The longitudinal speed of sound, transverse speed of sound and Poisson's ratio of 9 crystals that contain oxygen were calculated with r2SCAN by means of VASP. The values are reported in the table below.

```
crystal      structure  longitudinal speed of sound (km/s)  transverse speed of sound (km/s)  Poisson's ratio
K2TaNbO6        P4/mmm                                8.03                               4.7            0.235
ScGaO3             R3c                                7.78                               4.1            0.312
ScNbO4            P2/c                                7.54                               3.8            0.329
WSO2            P4/mmm                                7.23                               4.0            0.276
ScGaCu2O4        P-3m1                                6.58                               3.2            0.349
WO               Pm-3m                                5.81                               2.9            0.341
MgV2O6            C2/m                                5.01                               2.9            0.246
CdO        zinc blende                                4.46                               1.6            0.431
Bi2TeO2         I4/mmm                                3.67                               1.9            0.309
```

In general, a higher transverse speed of sound is accompanied by a higher longitudinal speed of sound, although the relation is not strict. Comparison of WSO2 with ScNbO4 shows a departure from this pattern. The transverse speed of sound of WSO2 is higher (4.0 km/s compared with 3.8 km/s), whereas its longitudinal speed of sound is lower (7.23 km/s compared with 7.54 km/s). Of all entries, the transverse speed of sound of K2TaNbO6 is the highest, with 4.7 km/s. The transverse speed of sound of CdO is the lowest, with 1.6 km/s.